For 17 crystals that contain fluorine, the band gaps were calculated with PBE. The program used was CP2K. The table below shows the results. The crystal structures were relaxed beforehand with a different method, LDA. Unlike the other columns, the mean atomic mass is fixed by the formula and needs no calculation.

\begin{tabular}{lrrr}
\hline
crystal & structure & mean atomic mass (u) & band gap (eV) \\
\hline
RbGaF4 & I-4m2 & 38.5 & 5.35 \\
MgZnF4 & Cmmm & 27.6 & 5.09 \\
Cs2SnF6 & P-3m1 & 55.4 & 5.79 \\
Cs2ZrF6 & P-3m1 & 52.3 & 7.10 \\
Cs2In2Br3F3 & R3m & 79.2 & 2.39 \\
ZnHgF4 & Cmmm & 57.0 & 1.34 \\
CuAgF4 & P2\_1/c & 41.2 & 0.00 \\
Ag2F & CdI2 type & 78.2 & 0.00 \\
Cs2TiF6 & P-3m1 & 47.5 & 5.12 \\
ZnCuF4 & Cmmm & 34.2 & 1.21 \\
CsTlF3 & Fm-3m & 78.9 & 1.71 \\
Cs2TlFeF6 & Fm-3m & 64.0 & 0.68 \\
CsKMoF6 & F-43m & 42.4 & 0.00 \\
ZnCdF4 & Cmmm & 42.3 & 3.03 \\
ZnPbF4 & Cmmm & 58.1 & 3.32 \\
CaHfO2F2 & R3m & 48.1 & 5.64 \\
CdCoF4 & P4/mmm & 41.2 & 1.54 \\
\hline
\end{tabular}

There is no clear trend linking the band gap to the mean atomic mass in this set of crystals.